For 7 crystals of space group Cmmm that contain tungsten, longitudinal speed of sound and density were calculated with PBEsol, using Quantum ESPRESSO. The results are collected below.

\begin{tabular}{lrr}
\hline
crystal & longitudinal speed of sound (km/s) & density (g/cm³) \\
\hline
TiAl6W & 7.1 & 5.4 \\
RuWO4 & 7.0 & 9.0 \\
NbAl6W & 6.8 & 6.0 \\
TaAl6W & 6.2 & 7.2 \\
NbWMo2 & 5.9 & 12.3 \\
WMo & 5.7 & 15.0 \\
TaW3 & 5.0 & 18.9 \\
\hline
\end{tabular}

For most crystals, the higher the density, the lower the longitudinal speed of sound. Compare RuWO4 and NbAl6W. With 9.0 g/cm³, the density of RuWO4 is higher than the 6.0 g/cm³ of NbAl6W, yet its longitudinal speed of sound, 7.0 km/s, is higher than 6.8 km/s.

Averaged over the 3 crystals that contain aluminium, the longitudinal speed of sound is 6.7 km/s. For the remaining crystals it is 5.9 km/s. At 7.1 km/s, the longitudinal speed of sound of TiAl6W is the highest in the table. At 5.0 km/s, that of TaW3 is the lowest.